**Calculated substitution energy, change in volume per atom, gap between filled and empty levels and distance to the site's neighbours for lanthanum-doped crystals**

Below are the substitution energy, change in volume per atom, gap between filled and empty levels and distance to the site's neighbours of 9 lanthanum-doped crystals. The calculations used PBEsol as implemented in the unnamed plane-wave code.

| crystal | crystal structure | defect | substitution energy (eV) | change in volume (%) | gap between filled and empty levels (eV) | mean distance to neighbours (Å) |
|---|---|---|---|---|---|---|
| Hf3N4 | I-43d | La-doped, cell of 28 atoms | 3.54 | 4.0 | 0.0 | 2.46 |
| YN | rock salt | La-doped, cell of 54 atoms | 1.43 | 1.0 | 0.1 | 2.51 |
| ScTaO4 | Pnc2 | La-doped, cell of 24 atoms | 0.75 | 4.7 | 3.4 | 2.35 |
| YCuO2 | R-3m | La-doped, cell of 28 atoms | 0.55 | 2.4 | 2.5 | 2.40 |
| ScNbO4 | P2/c | La-doped, cell of 24 atoms | 0.51 | 4.0 | 3.5 | 2.37 |
| ThPdSn | half-Heusler | La-doped, cell of 24 atoms | 0.13 | 0.2 | 0.0 | 2.97 |
| Ce2ZrS6 | P-3m1 | La-doped, cell of 36 atoms | 0.00 | 0.7 | 0.0 | 2.91 |
| Ca5P8 | C2/m | La-doped, cell of 26 atoms | -0.04 | 0.4 | 0.0 | 3.03 |
| Ca2NbBiO6 | Amm2 | La-doped, cell of 40 atoms | -0.26 | 2.0 | 0.6 | 2.34 |

The distance to the site's neighbours and the gap between filled and empty levels tend to move in opposite directions: a larger distance to the site's neighbours usually comes with a smaller gap between filled and empty levels. La-doped ScNbO4 and La-doped Ca2NbBiO6 go against this tendency. La-doped ScNbO4 has the larger distance to the site's neighbours (2.37 Å against 2.34 Å), yet its gap between filled and empty levels is larger: 3.5 eV against 0.6 eV. Averaged over the 4 crystals that contain oxygen, the gap between filled and empty levels is 2.5 eV. For the rest it is 0.0 eV. Defect energies are given for neutral defects, with atoms exchanged with the pure elements.